# Calculated outward shift of the neighbours, density of states near the Fermi level and maximum shift of a host atom for point defects in crystals that contain carbon

Below are 10 point defects in crystals that contain carbon. For each one, the table shows the outward shift of the neighbours, density of states near the Fermi level and maximum shift of a host atom that come out of our LDA calculations in CP2K 2026.2.

```
crystal     crystal structure                                                                  defect  mean outward shift of neighbours (Å)  DOS within 0.4 eV of the Fermi level (states/eV per atom)  max. shift of a host atom (Å)
Ti4AlGeC2               P-6m2  Al vacancy, −1.2% biaxial strain in the (0001) plane, cell of 31 atoms                                 0.001                                                        0.5                           0.03
Ti4CN3                  Pm-3m                      Ti vacancy (next to 2 C and 4 N), cell of 31 atoms                                 0.044                                                        0.3                           0.07
Ti5CN4                   C2/m                              Ti vacancy (next to 6 N), cell of 29 atoms                                 0.078                                                        0.3                           0.11
Si2C                     P3m1                        C-on-Si antisite (next to 4 C), cell of 24 atoms                                −0.220                                                        0.2                           0.23
Si2GeC                  P-4m2                                      C-on-Si antisite, cell of 32 atoms                                −0.327                                                        0.2                           0.33
Si5Ge3SnC3                 Cm                              C vacancy (next to 3 Si), cell of 23 atoms                                 0.506                                                        0.2                           0.73
Si5Ge2SnC4                 Cm                              Si vacancy (site 2 of 5), cell of 23 atoms                                −0.457                                                        0.2                           1.86
Ge2Sn3C                  P3m1                                      Ge-on-C antisite, cell of 24 atoms                                 0.262                                                        0.1                           0.31
Si2GeSnC2                  Cm                                     Sn-on-Ge antisite, cell of 36 atoms                                 0.113                                                        0.1                           0.13
SnGeSiC                  P3m1                                     Ge-on-Sn antisite, cell of 36 atoms                                −0.136                                                        0.1                           0.14
```

In this table, maximum shift of a host atom and outward shift of the neighbours don't track each other in any clear way. Of all these crystals, the Si vacancy in Si5Ge2SnC4 shows the smallest outward shift of the neighbours at −0.457 Å, while the C vacancy in Si5Ge3SnC3 reaches 0.506 Å, the largest outward shift of the neighbours here.